Below are the Drude plasma energy and density of 7 crystals that contain hafnium. The values come from r2SCAN calculations done in the unnamed code, not from measurement.

| crystal | structure | Drude plasma energy (eV) | density (g/cm³) |
|---|---|---|---|
| Hf2S | P6_3/mmc | 2.975 | 11.11 |
| HfOs | CsCl type | 4.004 | 17.92 |
| ZrHfC2 | P-6m2 | 4.047 | 9.57 |
| HfTaC | P3m1 | 4.590 | 13.79 |
| Hf2NbCN2 | P3m1 | 6.574 | 11.70 |
| HfB | rock salt | 7.342 | 11.19 |
| HfTaNbN3 | I4mm | 7.590 | 12.33 |

For these crystals, knowing the density tells you little about the Drude plasma energy. The density ranges from 9.57 g/cm³ for ZrHfC2 to 17.92 g/cm³ for HfOs.